### Table of shear modulus and minimum optical phonon frequency: crystals that contain tungsten

Listed below are shear modulus and minimum optical phonon frequency of 8 crystals that contain tungsten. All values were calculated with PBEsol using the unnamed plane-wave code.

\begin{tabular}{lrrr}
\hline
crystal & structure & shear modulus (GPa) & min. optical phonon at Γ (cm⁻¹) \\
\hline
TiWN & R3m & 89 & 178 \\
TiW4 & R-3m & 118 & 158 \\
HfAlWC & P-6m2 & 119 & 58 \\
TaWMoP3 & Amm2 & 141 & 87 \\
NbWSi3Ge & P4mm & 160 & 144 \\
W4Si3Ge5 & Imm2 & 167 & 122 \\
Ta3WC4 & Pm-3m & 240 & 123 \\
VWCN & P3m1 & 271 & 250 \\
\hline
\end{tabular}

VWCN has the highest shear modulus in the table, 271 GPa. The lowest belongs to TiWN, with 89 GPa. Knowing the minimum optical phonon frequency of a crystal here says little about its shear modulus. W4Si3Ge5 and Ta3WC4 have nearly the same minimum optical phonon frequency, 122 cm⁻¹ and 123 cm⁻¹, but clearly different shear moduli, 167 GPa and 240 GPa. Mean shear modulus: 210 GPa for the 3 crystals that contain carbon, 135 GPa for the others. These calculations do not show whether all of these crystals can be made, and some exist only on paper.